Calculations with vdW-DF-cx in SIESTA 5.4.2 provide the longitudinal speed of sound, mean nearest-neighbour distance, transverse speed of sound and Young's modulus of 11 crystals that contain indium, which are set out in the table below.

```
crystal,structure,longitudinal speed of sound (km/s),mean nearest-neighbour distance (Å),transverse speed of sound (km/s),Young's modulus (GPa)
In2CdTe4,I-4,2.752,2.8305,1.5,33.5
In2CdSe4,I-4,3.218,2.6344,1.7,41.9
ScIn3,Cu3Au type,3.676,3.1681,1.9,68.7
YIn3,Cu3Au type,3.702,3.2444,2.0,78.4
In2SbP,P-4m2,3.957,2.6695,2.1,60.2
In2AsP,P-4m2,4.319,2.6052,2.3,69.8
Sc2GaInSe6,R3,4.355,2.6260,2.1,59.6
Li2InNi,F-43m,4.404,2.6844,2.4,75.9
InP,zinc blende,4.742,2.5693,2.6,78.3
InWO4,Cmmm,5.884,1.9901,2.9,187.0
Sc2AlInN4,P4/mmm,8.372,2.1165,5.1,333.3
```

In most cases, a crystal whose transverse speed of sound is higher than that of another also has the higher Young's modulus of the two, though some pairs depart from this pattern. The comparison between In2AsP and YIn3 does not fit this picture. The transverse speed of sound of In2AsP is 2.3 km/s, higher than the 2.0 km/s of YIn3, but the Young's modulus of In2AsP is lower, at 69.8 GPa compared with 78.4 GPa. Another case runs against the trend. Although the transverse speed of sound of Sc2GaInSe6 is higher than that of ScIn3 (2.1 km/s versus 1.9 km/s), the Young's modulus of Sc2GaInSe6 is lower, at 59.6 GPa compared with 68.7 GPa. The mean Young's modulus is 153.9 GPa among the 3 crystals that contain scandium and 78.1 GPa among those that do not. The highest Young's modulus in the table is found for Sc2AlInN4, namely 333.3 GPa, and the lowest for In2CdTe4, namely 33.5 GPa.